This table holds effective hole mass and minimum direct gap for 10 crystals that contain aluminium. The calculations used LDA as implemented in PySCF. All crystal structures had been relaxed with PBEsol before these calculations.

```
crystal    structure  hole mass (mₑ)  minimum direct gap (eV)
Al2InSb3        P3m1           0.132                      0.5
Al5Sb4As         I-4           0.187                      1.5
Al5As4P         Imm2           0.249                      1.4
GaAlP2         P-4m2           0.258                      1.6
Al2B2AsP3       Amm2           0.294                      0.5
Al5AsP4          I-4           0.318                      1.9
AlGa2N3       P6_3mc           0.562                      2.5
YAlN2          P-4m2           1.162                      2.1
YAl2GaN4       P-42m           1.591                      2.6
Sc2AlGaN4       P3m1           3.192                      2.8
```

A larger effective hole mass tends to go with a larger minimum direct gap. Al2B2AsP3 is an exception. Its effective hole mass is larger than that of Al5Sb4As (0.294 mₑ against 0.187 mₑ), but its minimum direct gap is smaller (0.5 eV against 1.5 eV). The mean minimum direct gap is 2.5 eV for the 4 crystals that contain nitrogen and 1.2 eV for the rest.